Below are 8 crystals of space group P4/mmm. Their minimum optical phonon frequency and elastic constant C12 come from calculations with PET-OMat-S in UPET.

| crystal | min. optical phonon at Γ (cm⁻¹) | C12 (GPa) |
|---|---|---|
| Fe2CoPd5 | 73 | 56.7 |
| TaNbRu2 | 107 | 148.8 |
| CdSnTeS | -116 | 43.3 |
| CuAg2Rh | 90 | 93.5 |
| Fe3Co2Pd | 91 | 126.8 |
| Ti2NiRu | 141 | 127.1 |
| FeNiSi4 | 146 | 96.0 |
| Y2InPdSn4 | 46 | 65.9 |

Crystals with a higher elastic constant C12 mostly have a higher minimum optical phonon frequency as well. This is a trend, not a strict rule. The trend does not hold for TaNbRu2 and FeNiSi4. TaNbRu2 has an elastic constant C12 of 148.8 GPa and FeNiSi4 one of 96.0 GPa. Still, the minimum optical phonon frequency of TaNbRu2 is lower: 107 cm⁻¹ against 146 cm⁻¹. TaNbRu2 has the highest elastic constant C12 in the table, at 148.8 GPa. CdSnTeS has the lowest elastic constant C12, at 43.3 GPa.

Some frequencies in the table are negative. These are imaginary frequencies. They show that the structure is not stable in this form.